Below you'll find the band gaps of 15 crystals that contain aluminium. Everything was calculated in VASP 6.6.1 at the HSE06 level. All structures had already been relaxed with PBE before these calculations. The mean atomic mass is fixed by the formula alone and isn't an output of the calculations.

```
crystal,structure,band gap (eV),mean atomic mass (u)
Al2B4P5N,Cm,1.69,22
Al2PN,R3m,0.22,25
Sc4AlN5,C2/m,1.27,28
Al4AsN3,P-43m,0.00,28
AlGaO3,R3m,4.52,29
Al2S3,R-3c,3.37,30
Sc8AlInN10,R-3m,1.18,32
VZn4AlO8,P2/m,1.76,33
Y2AlInO6,R3,5.04,42
TaAlO4,P-4m2,4.46,45
Sr2TaAlO6,P4/mmm,2.35,48
AlAs,rock salt,0.00,51
AlIn3N4,R3m,1.03,53
AlBiO3,R-3c,3.50,57
V4AlTe8,F-43m,0.00,96
```

If you split off the 6 crystals that contain oxygen, their average band gap is 3.60 eV, compared with 0.97 eV for the others. There's no obvious trend connecting band gap with mean atomic mass in these data. Not all of these crystals are known to be makeable. Some exist only on paper, and calculations like these don't settle the question.